**Computed density, mean nearest-neighbour distance and minimum direct gap of crystals of space group C2/m**

We run the unnamed code with r2SCAN+D3(BJ) on 7 crystals of space group C2/m and report their calculated density, mean nearest-neighbour distance and minimum direct gap in the table.

\begin{tabular}{lrrr}
\hline
crystal & density (g/cm³) & mean nearest-neighbour distance (Å) & minimum direct gap (eV) \\
\hline
ThTe2I2 & 6.087 & 2.9921 & 1.109 \\
AsPTe3 & 5.998 & 2.7735 & 0.296 \\
InSe & 5.994 & 2.6761 & 1.628 \\
Sc2Se3 & 4.550 & 2.6261 & 1.217 \\
Sc2S3 & 2.945 & 2.5011 & 1.618 \\
IrBr3 & 6.798 & 2.4915 & 1.866 \\
Sc2O3 & 3.846 & 2.0264 & 4.512 \\
\hline
\end{tabular}

Where the minimum direct gap is larger, the mean nearest-neighbour distance is usually smaller. One exception involves ThTe2I2 and AsPTe3. The minimum direct gap of ThTe2I2 is larger (1.109 eV against 0.296 eV), but its mean nearest-neighbour distance is larger (2.9921 Å against 2.7735 Å). Along the series Sc2O3 2.0264 Å, Sc2S3 2.5011 Å, Sc2Se3 2.6261 Å, the mean nearest-neighbour distance rises at each step down the group. The mean nearest-neighbour distance reaches its maximum for ThTe2I2 (2.9921 Å) and its minimum for Sc2O3 (2.0264 Å).